Electron affinity, ionisation energy and minimum direct gap computed for films with (10-10) faces that contain nitrogen

For 6 films with (10-10) faces that contain nitrogen, the table gives the electron affinity, ionisation energy and minimum direct gap as calculated in CP2K 2026.2 at the LDA level. Before the calculations, each structure was relaxed using PBEsol.

| crystal | crystal structure | film | electron affinity (eV) | ionisation energy (eV) | minimum direct gap (eV) |
|---|---|---|---|---|---|
| Ga2BN3(10-10) | – | 8 Å, B at the surface | 4.222 | 6.375 | 2.15 |
| GaN(10-10) | – | 8 Å, Ga at the surface | 4.407 | 6.044 | 1.68 |
| AlN(10-10) | wurtzite | 10.8 Å | 3.140 | 5.904 | 2.84 |
| AlGa2N3(10-10) | – | 8 Å, Al at the surface | 3.879 | 5.705 | 1.91 |
| In6PN5(10-10) | P31m | 16.4 Å | 5.096 | 5.355 | 0.26 |
| ScGaN2(10-10) | R-3m | 3.6 Å | 3.857 | 4.794 | 1.33 |

The ionisation energy and the minimum direct gap tend to rise together: a higher ionisation energy usually comes with a larger minimum direct gap. Ga2BN3(10-10) and AlN(10-10) run counter to this tendency. The ionisation energy of Ga2BN3(10-10) (6.375 eV) exceeds that of AlN(10-10) (5.904 eV), whereas the minimum direct gap of Ga2BN3(10-10) (2.15 eV) is smaller than that of AlN(10-10) (2.84 eV).